This table covers 14 crystals that contain gallium. Its columns give the band gap and formation energy, computed with rSCAN using VASP 6.6.1. The mean atomic mass needs no calculation of this kind. You can read it off the formula.

| crystal | band gap (eV) | formation energy (eV/atom) | mean atomic mass (u) |
|---|---|---|---|
| Ga3AsN4 (P3m1) | 0.2 | -0.1803 | 42.5 |
| AlGaBiAs (Pmm2) | 0.0 | -0.2032 | 95.2 |
| Li2AlGaO4 (Pmn2_1) | 4.5 | -2.6325 | 21.8 |
| Na2AlGaO4 (C2/m) | 4.7 | -2.4689 | 25.8 |
| ScGaIn2N4 (Pm) | 1.4 | -0.6626 | 50.0 |
| LiGaAg2 (Heusler) | 0.0 | -0.2025 | 73.1 |
| Ga3In2Sb3N8 (Pm) | 0.2 | 0.0524 | 57.3 |
| AlGaAg2O4 (C2/m) | 0.8 | -1.7421 | 47.1 |
| GaAs (rock salt) | 0.0 | -0.0353 | 72.3 |
| GaAs (wurtzite) | 0.9 | -0.4493 | 72.3 |
| Ga2SbAs3 (P3m1) | 0.0 | -0.1263 | 81.0 |
| GaIn2Sb2As (P3m1) | 0.0 | -0.2629 | 103.0 |
| GaInO3 (C2/m) | 2.1 | -1.9029 | 46.5 |
| GaIn2 (P-62m) | 0.0 | 0.0700 | 99.8 |

The band gap and the formation energy tend to go opposite ways. A larger band gap usually comes with a lower formation energy. There can be exceptions. Not every pair follows this. For Ga3In2Sb3N8, the band gap is 0.2 eV, above the 0.0 eV of AlGaBiAs. But the formation energy of Ga3In2Sb3N8 is 0.0524 eV/atom, which is higher than the -0.2032 eV/atom of AlGaBiAs. One more exception involves Ga3AsN4 and GaIn2Sb2As. On band gap, Ga3AsN4 is ahead with the larger value: 0.2 eV against 0.0 eV. On formation energy, though, Ga3AsN4 comes out higher: -0.1803 eV/atom against -0.2629 eV/atom. GaIn2 has the highest formation energy here, 0.0700 eV/atom. Li2AlGaO4 has the lowest, -2.6325 eV/atom.